# Crystals that contain cadmium: density of states near the Fermi level, formation energy and band gap

For 13 crystals that contain cadmium, the density of states near the Fermi level, formation energy and band gap were calculated at the PBEsol level using Quantum ESPRESSO. The results are collected in the following table. The mean atomic mass column is derived from the formula of each crystal, not calculated.

```
crystal            structure  DOS within 0.2 eV of the Fermi level (states/eV per atom)  formation energy (eV/atom)  mean atomic mass (u)  band gap (eV)
Ba2CdPtC6              Fm-3m                                                      1.075                        2.02                  65.4           0.00
ScCd3               P6_3/mmc                                                      0.582                       −0.26                  95.5           0.00
CdSiN2                 P-6m2                                                      0.429                        0.57                  42.1           0.00
Cd2ReC2                 Imm2                                                      0.390                        1.08                  87.0           0.00
Cd3Au             Cu3Au type                                                      0.288                       −0.09                 133.6           0.00
Zn2Cd                 P6/mmm                                                      0.275                        0.12                  81.1           0.00
MgCd3               P6_3/mmc                                                      0.273                       −0.08                  90.4           0.00
Cd2AsI                 P-6m2                                                      0.254                       −0.17                 106.7           0.00
CdSnTeSe                 R3m                                                      0.216                       −0.35                 109.4           0.00
Cd3SbP                  Pmm2                                                      0.187                        0.07                  98.0           0.00
Cd4SnTe4Se               R3m                                                      0.177                       −0.31                 115.8           0.00
Mg2CdH6                Fm-3m                                                      0.115                        0.31                  18.6           0.00
CsCdH3      cubic perovskite                                                      0.081                       −0.06                  49.7           0.00
```

The formation energy is highest for Ba2CdPtC6 and lowest for CdSnTeSe, at 2.02 eV/atom and −0.35 eV/atom respectively. Crystals with a higher mean atomic mass tend to have a lower formation energy. An exception: Ba2CdPtC6 has a higher mean atomic mass than Mg2CdH6 (65.4 u and 18.6 u), but the formation energy of Ba2CdPtC6, 2.02 eV/atom, is higher than that of Mg2CdH6, 0.31 eV/atom.